### Computed density of states near the Fermi level, mean nearest-neighbour distance and density for crystals that contain selenium

Below are 13 crystals that contain selenium. The density of states near the Fermi level, mean nearest-neighbour distance and density in the table come from PBEsol calculations run in SIESTA 5.4.2. The mean atomic mass follows from the formula alone and was not computed.

```
crystal             DOS within 0.2 eV of the Fermi level (states/eV per atom)  mean atomic mass (u)  mean nearest-neighbour distance (Å)  density (g/cm³)
CaCuSe2 (P4/mmm)                                                        0.385                    65                                 2.59              4.8
LiTiSe2 (P-3m1)                                                         0.583                    53                                 2.60              4.9
Mg3SnTe2Se2 (Pmmm)                                                      0.066                    76                                 2.88              5.0
Cd2Cu3Se2S3 (R3m)                                                       0.607                    67                                 2.36              5.2
CdSnTeSe (P3m1)                                                         0.056                   109                                 2.79              5.5
LaCoSeO2 (Pmm2)                                                         0.637                    62                                 2.08              6.6
Ba2NiPtSe6 (P-3m1)                                                      0.436                   100                                 2.65              6.8
CoNiSe3 (R-3)                                                           0.870                    71                                 2.35              7.0
HfSnSe4 (R-3m)                                                          0.374                   102                                 2.78              7.0
CoSe2 (Pnnm)                                                            0.854                    72                                 2.38              7.0
Cd2TeSe (P4/nmm)                                                        0.327                   108                                 2.83              7.1
CoPdSeO (R3m)                                                           0.856                    65                                 2.06              7.8
CaPd5Se (P4/mmm)                                                        0.373                    93                                 2.64              9.2
```

There is a tendency for the mean nearest-neighbour distance to be smaller where the density of states near the Fermi level is higher. An exception to this is LiTiSe2 compared with CaCuSe2. Its density of states near the Fermi level is higher (0.583 states/eV per atom against 0.385 states/eV per atom), and still its mean nearest-neighbour distance (2.60 Å) is larger than that of CaCuSe2 (2.59 Å). CoPdSeO sits at the low end with a mean nearest-neighbour distance of 2.06 Å, and Mg3SnTe2Se2 at the high end with 2.88 Å.

The calculations do not settle whether each of these crystals can be made. Some are paper structures only.